Computed band gaps across crystals of space group P3m1

For 10 crystals of space group P3m1, the band gaps were calculated with PBE, using Elk, and the results are collected in the table. Before these calculations, the crystal structures had been relaxed with PBEsol. Unlike the other columns, the mean atomic mass needs no calculation. It is fixed by the chemical formula.

```
crystal	band gap (eV)	mean atomic mass (u)
Ti2WMoSe2S2	0.0	74.70
Al2GaSb3	0.5	81.49
Cd4Pb2Se3S3	1.1	99.76
CdHgS2	0.3	94.28
TiMoN	0.0	52.61
InAu	0.0	155.89
InAlN2	1.0	42.45
Zn3PbS4	0.8	66.45
AlNiRu	0.0	62.25
NbVN2	0.0	42.97
```

The band gap and the mean atomic mass show no clear relation in this table.

The band gaps here were obtained with PBE, which usually gives smaller values than measurement.